The table lists the density and mean nearest-neighbour distance of 11 crystals that contain antimony. All values were calculated with PBEsol in GPAW.

| crystal | density (g/cm³) | mean nearest-neighbour distance (Å) |
|---|---|---|
| LiBeSb (P6_3mc) | 4.60 | 2.538 |
| Ga4SbP3 (Amm2) | 4.56 | 2.408 |
| NaSbTe2 (P3m1) | 4.37 | 2.874 |
| Ag12Sn3Sb (Pmm2) | 10.08 | 2.921 |
| In2Ni3Cu3Sb2 (Pmm2) | 8.77 | 2.491 |
| K2Mg2SbP (P4mm) | 2.79 | 2.977 |
| In4SbAsN2 (P3m1) | 6.36 | 2.334 |
| AlGa3Sb2As2 (Pmm2) | 5.07 | 2.542 |
| GaIn3Sb3As (Pmm2) | 5.68 | 2.702 |
| Ga3SbAs2 (Cc) | 5.38 | 2.489 |
| Sb2TeS2 (I4/mmm) | 5.91 | 2.826 |

The largest mean nearest-neighbour distance in the table belongs to K2Mg2SbP, at 2.977 Å. The smallest belongs to In4SbAsN2, at 2.334 Å. The density does not tell us much about the mean nearest-neighbour distance here. Whether all of these crystals can be made is not answered by such calculations. Some of them have only been studied on paper.